**Crystals that contain barium: effective electron mass and band gap**

We now look at 6 crystals that contain barium. Their effective electron mass and band gap, as given below, come from LAK calculations carried out in VASP 6.6.1. The crystal structures were not relaxed with the same method. That step had already been done with LDA. The mean atomic mass is not a calculated result. It follows directly from the chemical formula. A word of caution: such calculations say nothing about whether all of these crystals can be made, and some of them exist only on paper.

```json
[
  {"crystal": "Ba2ZrPbO6 (P4/mmm)", "electron mass (mₑ)": 0.3, "band gap (eV)": 2.5, "mean atomic mass (u)": 66.9},
  {"crystal": "Ba2ZrTiO6 (P4/mmm)", "electron mass (mₑ)": 0.6, "band gap (eV)": 3.0, "mean atomic mass (u)": 51.0},
  {"crystal": "BaSrZr2O6 (Pmm2)", "electron mass (mₑ)": 0.6, "band gap (eV)": 4.1, "mean atomic mass (u)": 50.3},
  {"crystal": "Ba2ZrHfO6 (P4/mmm)", "electron mass (mₑ)": 0.5, "band gap (eV)": 4.2, "mean atomic mass (u)": 64.0},
  {"crystal": "BaSrHf2O6 (P4/mmm)", "electron mass (mₑ)": 0.5, "band gap (eV)": 4.6, "mean atomic mass (u)": 67.8},
  {"crystal": "Ba2ZrSnO6 (P4/mmm)", "electron mass (mₑ)": 0.4, "band gap (eV)": 4.8, "mean atomic mass (u)": 58.1}
]
```

For this set of crystals, the band gap and the mean atomic mass vary without any clear link between them. The largest band gap in the table belongs to Ba2ZrSnO6 (4.8 eV). The smallest band gap belongs to Ba2ZrPbO6 (2.5 eV).